For 9 crystals of two elements, the band gaps were calculated with mBJ using VASP 6.6.1, and the results are given in the following table. Relaxation of the crystal structures had been carried out beforehand with PBE. No calculation was needed for the mean atomic mass, which was derived from the formula of each crystal.

\begin{tabular}{lrrr}
\hline
crystal & structure & mean atomic mass (u) & band gap (eV) \\
\hline
Si3Ge & P3 & 39 & 1.092 \\
GeO2 & C222\_1 & 35 & 5.576 \\
Si2Ge & C2/c & 43 & 1.069 \\
SnF2 & fluorite & 52 & 4.317 \\
Si3Ge & Fmm2 & 39 & 0.819 \\
TiO2 & I4\_1/amd & 27 & 3.095 \\
PbF2 & Pnma & 82 & 5.801 \\
HfO2 & rutile & 70 & 5.596 \\
HfSe2 & P4\_2/nmc & 112 & 0.942 \\
\hline
\end{tabular}

No crystal in the table exceeded PbF2 in band gap (5.801 eV), and none fell below Si3Ge (Fmm2) (0.819 eV). No clear relation between the band gap and the mean atomic mass was apparent in this table.

The crystals GeO2 and HfO2 had nearly the same band gap (5.576 eV and 5.596 eV) but clearly different values of mean atomic mass (35 u and 70 u). For the 3 crystals in the table that contain silicon, the band gap averaged 0.993 eV. The remaining crystals averaged 4.221 eV.